# Table of minimum direct gap, mean nearest-neighbour distance and formation energy for crystals of space group Imm2

Calculations with PBEsol in SIESTA 5.4.2 gave the minimum direct gap, mean nearest-neighbour distance and formation energy of 16 crystals of space group Imm2. The table shows the results. The mean atomic mass is set by the formula of each crystal. The calculations do not affect it.

| crystal | minimum direct gap (eV) | mean nearest-neighbour distance (Å) | mean atomic mass (u) | formation energy (eV/atom) |
|---|---|---|---|---|
| GaB2N3 | 3.09 | 1.628 | 22 | -1.12 |
| ScGaCu2O4 | 1.47 | 1.891 | 38 | -1.95 |
| MgZn2O3 | 1.54 | 1.974 | 34 | -1.93 |
| LaYAl2O6 | 4.08 | 1.984 | 38 | -3.46 |
| LaAl2BiO6 | 2.86 | 2.010 | 50 | -2.83 |
| MgCd2O3 | 0.50 | 2.058 | 50 | -1.61 |
| BaSrTi2O6 | 1.90 | 2.078 | 42 | -3.40 |
| KYPdO3 | 0.76 | 2.110 | 47 | -2.11 |
| BaSrHf2O6 | 3.84 | 2.185 | 68 | -3.60 |
| BaSrZr2O6 | 3.48 | 2.196 | 50 | -3.52 |
| SiGe | 1.13 | 2.385 | 50 | 0.01 |
| Ga2InAs2P | 0.44 | 2.436 | 73 | -0.29 |
| Al2InAs2P | 1.35 | 2.460 | 58 | -0.38 |
| Mg2CdSe2S | 2.04 | 2.514 | 59 | -1.06 |
| Zn4CdTe4S | 1.04 | 2.549 | 92 | -0.33 |
| Sc2GeTe3Se | 0.21 | 2.767 | 89 | -0.93 |

In this table, the minimum direct gap of LaYAl2O6 is the largest, at 4.08 eV. That of Sc2GeTe3Se is the smallest, at 0.21 eV. Crystals with a larger minimum direct gap mostly have a lower formation energy.

Mg2CdSe2S and KYPdO3 break the pattern. The minimum direct gap is 2.04 eV for Mg2CdSe2S and 0.76 eV for KYPdO3. The formation energy is -1.06 eV/atom for Mg2CdSe2S and -2.11 eV/atom for KYPdO3, so that of Mg2CdSe2S is higher. Along BaSrTi2O6 1.90 eV, BaSrZr2O6 3.48 eV, BaSrHf2O6 3.84 eV, only one element is replaced, each time by the next one down its group. Each step raises the minimum direct gap.